We consider here 15 crystals of space group P3m1 that contain chlorine, whose lattice parameter a and band gap were computed with LDA in SIESTA 5.4.2 and are listed in the table that follows.

\begin{tabular}{lrr}
\hline
crystal & a (Å) & band gap (eV) \\
\hline
Cu2SbCl & 3.86 & 0.0 \\
Na2CuBr2Cl & 3.89 & 1.9 \\
Zn2PCl & 3.91 & 0.0 \\
Be2BiCl & 4.18 & 0.0 \\
Mg2BrCl3 & 3.64 & 4.6 \\
CuAgCl2 & 3.72 & 0.6 \\
CuAu2Br2Cl & 3.59 & 0.0 \\
SiSbCl & 3.92 & 0.0 \\
Cu5AuCl6 & 3.63 & 0.4 \\
Cu2AuCl3 & 3.52 & 0.2 \\
Li2CuBr2Cl & 3.70 & 2.6 \\
Ag2ICl & 4.37 & 0.8 \\
Li3Ag3BrCl5 & 3.64 & 1.5 \\
AuSbAsCl & 3.68 & 0.0 \\
Li4I3Cl & 4.42 & 4.2 \\
\hline
\end{tabular}

No evident connection between the lattice parameter a and the band gap emerges from these values. If one separates the 3 crystals that contain lithium from the others, the mean band gap is 2.8 eV in the first group and 0.7 eV in the second.

It is usual for LDA to underestimate band gaps relative to measurement.